For 6 crystals that contain niobium, the density, mean nearest-neighbour distance and maximum atomic spin moment were calculated with r2SCAN using the unnamed code. The values are given below. Unlike the other columns, the mean atomic mass is taken from the formula rather than from the calculations.

| crystal | density (g/cm³) | mean nearest-neighbour distance (Å) | mean atomic mass (u) | max. spin moment of an atom (μB) |
|---|---|---|---|---|
| Ti2NbPbO6 (P4/mmm) | 6.968 | 2.0786 | 49.18 | 1.7 |
| TiNb2VO8 (Cm) | 4.481 | 1.8942 | 34.38 | 1.5 |
| NbVO4 (Cmmm) | 5.223 | 1.9865 | 34.64 | 1.5 |
| TiNbRu2O8 (Cmmm) | 5.978 | 1.9736 | 39.24 | 0.9 |
| NbVC2 (P-6m2) | 5.832 | 2.0762 | 41.97 | 0.7 |
| NbGaCu4O8 (I-4m2) | 5.675 | 1.8785 | 38.91 | 0.7 |

Mean atomic mass and mean nearest-neighbour distance follow each other loosely: the crystals with a higher mean atomic mass are mostly those with a larger mean nearest-neighbour distance. Exceptions exist, such as TiNbRu2O8 compared with NbVO4. The mean atomic mass of TiNbRu2O8 (39.24 u) is higher than that of NbVO4 (34.64 u), but its mean nearest-neighbour distance (1.9736 Å) is smaller than 1.9865 Å. In terms of mean nearest-neighbour distance, Ti2NbPbO6 comes out on top with 2.0786 Å, and NbGaCu4O8 at the bottom with 1.8785 Å.